Maximum gap near the Fermi level and defect formation energy across a set of point defects in crystals that contain titanium

Each row of the table is one of 8 point defects in crystals that contain titanium, and the columns give the maximum gap near the Fermi level and defect formation energy. These numbers were not measured but calculated, with PBE in SIESTA 5.4.2.

| crystal | crystal structure | defect | max. gap near the Fermi level (eV) | defect formation energy (eV) |
|---|---|---|---|---|
| HfTiS4 | – | Hf-on-Ti antisite, sheet, cell of 36 atoms | 0.51 | −0.86 |
| ZrHfTi2Se8 | Pm | Hf-on-Ti antisite (site 2 of 2), cell of 24 atoms | 0.40 | −0.72 |
| Hf3TiSe8 | – | Ti-on-Hf antisite, sheet, cell of 36 atoms | 0.21 | 0.70 |
| TiPtGe | half-Heusler | Pt vacancy, cell of 23 atoms | 0.61 | 3.02 |
| TiPtSi | half-Heusler | Pt vacancy, cell of 23 atoms | 0.64 | 3.35 |
| BaTiO3 | P4mm | Ti interstitial, −1% biaxial strain in the (001) plane, cell of 41 atoms | 1.93 | 3.89 |
| Ba2ZrTiO6 | Fm-3m | Ba vacancy, cell of 29 atoms | 2.17 | 8.94 |
| TiSn3O8 | Cmmm | Sn vacancy (site 2 of 2), cell of 23 atoms | 1.71 | 9.67 |

The crystal with the largest maximum gap near the Fermi level is the Ba vacancy in Ba2ZrTiO6 (2.17 eV), and the one with the smallest maximum gap near the Fermi level is the Ti-on-Hf antisite in Hf3TiSe8 (0.21 eV). As a rule, crystals with a higher defect formation energy also have a larger maximum gap near the Fermi level, though the rule does not hold in every case.

The Ti-on-Hf antisite in Hf3TiSe8 does not follow this pattern. Its defect formation energy of 0.70 eV is higher than the −0.86 eV of the Hf-on-Ti antisite in HfTiS4, yet its maximum gap near the Fermi level, 0.21 eV, is smaller than that of the Hf-on-Ti antisite in HfTiS4 (0.51 eV). Taking the mean maximum gap near the Fermi level over the 3 crystals that contain oxygen gives 1.94 eV. For the remaining crystals, the mean is 0.47 eV. We treat the defects as neutral, and we give their energies for an exchange of atoms with the pure elements.